# Table of density of states near the Fermi level and volume per atom for crystals that contain niobium

For 8 crystals that contain niobium, the density of states near the Fermi level and volume per atom were calculated with mBEEF, using VASP, and the results are collected in the following table. The column with the mean atomic mass requires no calculation, since it is determined by the formula alone.

```
crystal           DOS within 0.2 eV of the Fermi level (states/eV per atom)  volume per atom (Å³)  mean atomic mass (u)
Ta3Nb2 (I4/mmm)                                                         1.4                17.384                145.73
TaNb (Cmmm)                                                             1.4                17.409                136.93
NbMo (Cmmm)                                                             0.6                16.297                 94.43
TaNbWC3 (P3m1)                                                          0.4                10.682                 82.29
NbCo2Ru (P4/mmm)                                                        0.8                12.448                 77.96
ZrNbWC3 (P3m1)                                                          0.3                11.249                 67.33
TiNbWC3 (P3m1)                                                          0.4                10.402                 60.11
NbN (NiAs type)                                                         0.2                10.487                 53.46
```

On the whole, the crystals with the larger volume per atom are also those with the higher mean atomic mass. Not every pair follows this pattern. For TaNb the volume per atom is 17.409 Å³ and for Ta3Nb2 it is 17.384 Å³, so TaNb has the larger volume per atom, yet the mean atomic mass of TaNb, 136.93 u, is lower than the 145.73 u of Ta3Nb2. TaNb shows the largest volume per atom in the table (17.409 Å³), while the smallest belongs to TiNbWC3 (10.402 Å³). A mean volume per atom of 10.778 Å³ is found for the 3 crystals that contain carbon, compared with 14.805 Å³ for the rest.

Calculations of this kind do not show whether all of these crystals can be made, and some of them exist only on paper.